The table lists the density, maximum zone-centre phonon frequency without LO shift and mean nearest-neighbour distance of 11 crystals that contain titanium. All values were calculated with MACE-MPA-0 in MACE.

```
crystal     structure  density (g/cm³)  max. phonon at Γ, no LO shift (cm⁻¹)  mean nearest-neighbour distance (Å)
SrTiO3           P4mm             4.94                                 548.2                                 2.08
ZrTiPb2O6        I4/m             7.96                                 750.3                                 2.14
Ti3NbO8          C222             4.09                                 620.8                                 1.97
LaTiTaNbO8         P2             6.31                                 710.5                                 1.96
TiTaCo6        P4/mmm            10.13                                 272.5                                 2.55
ZrTiMoC        P6_3mc             6.75                                 498.3                                 2.33
HfTiN            Cmmm             9.53                                 568.2                                 2.14
Ti5Nb              Cm             5.28                                 203.5                                 2.80
TiCo2Ge       Heusler             8.10                                 245.9                                 2.51
TiPbS4           Cmmm             4.55                                 314.4                                 2.45
TiSiGe2O8        Cmmm             5.11                                 833.6                                 1.85
```

Crystals with a higher maximum zone-centre phonon frequency without LO shift mostly have a smaller mean nearest-neighbour distance. This is a tendency, not a strict rule. Against this tendency, the mean nearest-neighbour distance of ZrTiPb2O6 (2.14 Å) is larger than that of Ti3NbO8 (1.97 Å), although ZrTiPb2O6 has a higher maximum zone-centre phonon frequency without LO shift (750.3 cm⁻¹ against 620.8 cm⁻¹).